## Volume per atom and density across crystals of space group P3m1

The table below lists the volume per atom and density of 9 crystals of space group P3m1, calculated with PET-OMat-S in UPET. Only the mean atomic mass stands apart from the calculated values, because it is determined by the formula.

```
crystal    volume per atom (Å³)  density (g/cm³)  mean atomic mass (u)
MgCdTeSe                 31.980              4.5                 85.82
Sc2GaBBi4                31.907              6.5                125.80
In4Sb3N                  31.232              5.6                104.82
PtTeSe                   23.564              9.4                133.88
GaCdGeH                  18.790              5.7                 63.94
B3Sb2P                   16.127              5.3                 51.15
GaBSbN                   15.557              5.8                 54.08
FeNi                     11.230              8.5                 57.27
YScBN3                   10.498              4.9                 31.12
```

We can see a general tendency here: where the mean atomic mass is higher, the volume per atom is mostly larger as well. PtTeSe is one case that doesn't fit. Its mean atomic mass of 133.88 u is higher than the 85.82 u of MgCdTeSe. Its volume per atom of 23.564 Å³ is smaller than the 31.980 Å³ of MgCdTeSe. The volume per atom ranges from 10.498 Å³ for YScBN3 up to 31.980 Å³ for MgCdTeSe.